**A table of point defects in crystals that contain aluminium with their defect formation energy and outward shift of the neighbours**

The values in the table were not taken from experiment but calculated with PBE in VASP: they gave the defect formation energy and outward shift of the neighbours of 11 point defects in crystals that contain aluminium.

\begin{tabular}{lrrrr}
\hline
crystal & crystal structure & defect & defect formation energy (eV) & mean outward shift of neighbours (Å) \\
\hline
LiYAlSi2 & Imm2 & Li-on-Al antisite, cell of 35 atoms & 0.0 & 0.0 \\
Al2Ga4P3N3 & P3m1 & P-on-N antisite (site 1 of 3), cell of 36 atoms & 0.2 & 0.3 \\
Al2SeS & Pmn2\_1 & Se-on-S antisite, cell of 32 atoms & 0.4 & 0.1 \\
AlIn2As3 & Imm2 & In-on-Al antisite, cell of 30 atoms & 0.5 & 0.2 \\
GaAl3As4 & P2/m & Al-on-As antisite (next to 5 Al and 1 Ga), cell of 32 atoms & 1.2 & 0.1 \\
TiAl2 & I4\_1/amd & Ti-on-Al antisite (next to 8 Al and 4 Ti), cell of 24 atoms & 1.9 & 0.0 \\
AlGaInP3 & Cm & P vacancy (next to 1 Al, 1 Ga and 2 In), cell of 35 atoms & 2.8 & -0.2 \\
Al5GaP6 & C222 & Al-on-P antisite (next to 3 Al and 1 Ga), cell of 24 atoms & 3.7 & 0.2 \\
InAlN2 & P3m1 & N vacancy (site 1 of 8), cell of 47 atoms & 4.4 & 0.1 \\
Al2GaInN4 & P-42m & In vacancy, cell of 31 atoms & 5.4 & 0.0 \\
Sc3AlInN5 & Cm & Sc vacancy (site 3 of 3), cell of 29 atoms & 8.7 & 0.2 \\
\hline
\end{tabular}

Knowing the defect formation energy of a crystal in this set did not tell us much about its outward shift of the neighbours. At one end of the range stood the Sc vacancy in Sc3AlInN5, with a defect formation energy of 8.7 eV, the highest defect formation energy in the table. At the other end stood the Li-on-Al antisite in LiYAlSi2, with 0.0 eV.